# Results for crystals that contain selenium: band gaps

I have now computed band gaps for 8 crystals that contain selenium with PBE+D3(BJ), running ABINIT 10.8.3, and the results are collected in the following table. For the structures I used geometries previously relaxed with PBEsol. Mean atomic masses follow from the formulas alone. They are not output of the calculations.

<table>
<tr><th>crystal</th><th>structure</th><th>mean atomic mass (u)</th><th>band gap (eV)</th></tr>
<tr><td>LiBiSe2</td><td>R-3m</td><td>93</td><td>1.0</td></tr>
<tr><td>Mg2HgTe2Se</td><td>P3m1</td><td>97</td><td>0.7</td></tr>
<tr><td>NaBiSe2</td><td>R-3m</td><td>97</td><td>1.1</td></tr>
<tr><td>Mg3SeS2</td><td>I-4m2</td><td>36</td><td>3.0</td></tr>
<tr><td>Cd2HgTe2Se</td><td>P3m1</td><td>127</td><td>0.0</td></tr>
<tr><td>MgCd5Se6</td><td>P3m1</td><td>88</td><td>0.9</td></tr>
<tr><td>Cd2HgSe3</td><td>P3m1</td><td>110</td><td>0.0</td></tr>
<tr><td>MgCd2Se3</td><td>I-4m2</td><td>81</td><td>1.2</td></tr>
</table>

Broadly, a crystal with a larger band gap has a lower mean atomic mass in these results. I note an exception in NaBiSe2 compared with MgCd5Se6: its band gap is larger (1.1 eV versus 0.9 eV), while its mean atomic mass is higher (97 u versus 88 u). The mean band gap differs between the two groups, at 0.2 eV for the 3 crystals that contain mercury and 1.4 eV for all others.